### Films that contain germanium: minimum direct gap, ionisation energy and electron affinity

The table lists the minimum direct gap, ionisation energy and electron affinity of 10 films that contain germanium, all calculated with PBE in CP2K 2026.2. We used structures already relaxed with PBEsol and did not relax them again.

<table>
<tr><th>crystal</th><th>crystal structure</th><th>film</th><th>minimum direct gap (eV)</th><th>ionisation energy (eV)</th><th>electron affinity (eV)</th></tr>
<tr><td>Ge2SiN4(010)</td><td>P2_1/m</td><td>4.6 Å</td><td>0.54</td><td>5.962</td><td>5.46</td></tr>
<tr><td>Si2GeC(100)</td><td>Pmn2_1</td><td>9.7 Å</td><td>0.55</td><td>4.981</td><td>4.63</td></tr>
<tr><td>GeSe2(110)</td><td>I-42d</td><td>14.3 Å</td><td>1.36</td><td>5.892</td><td>4.55</td></tr>
<tr><td>Si3Ge2C(100)</td><td>Imm2</td><td>3.6 Å</td><td>1.32</td><td>4.984</td><td>4.17</td></tr>
<tr><td>Ge4Sn2Te3Se3(010)</td><td>Cm</td><td>18.8 Å</td><td>0.45</td><td>4.391</td><td>4.06</td></tr>
<tr><td>Ge2SnTe2Se(11-20)</td><td>P3m1</td><td>8.3 Å</td><td>0.75</td><td>4.645</td><td>3.98</td></tr>
<tr><td>SiGe(010)</td><td>Cm</td><td>7.9 Å, H-capped</td><td>1.23</td><td>4.642</td><td>3.42</td></tr>
<tr><td>Si5Ge(11-20)</td><td>P3m1</td><td>5.8 Å, H-capped</td><td>1.55</td><td>4.825</td><td>3.28</td></tr>
<tr><td>SiGe2(11-20)</td><td>P3m1</td><td>5.9 Å, H-capped</td><td>1.50</td><td>4.658</td><td>3.16</td></tr>
<tr><td>Y2HfGeO7(010)</td><td>Cm</td><td>9.3 Å</td><td>3.80</td><td>5.751</td><td>2.02</td></tr>
</table>

Crystals with a larger electron affinity tend to have a smaller minimum direct gap, though not in every case. GeSe2(110) breaks this: its electron affinity is larger than that of Ge2SnTe2Se(11-20), 4.55 eV against 3.98 eV, yet its minimum direct gap is larger, 1.36 eV against 0.75 eV. The largest minimum direct gap belongs to Y2HfGeO7(010), at 3.80 eV, and the smallest minimum direct gap to Ge4Sn2Te3Se3(010), at 0.45 eV.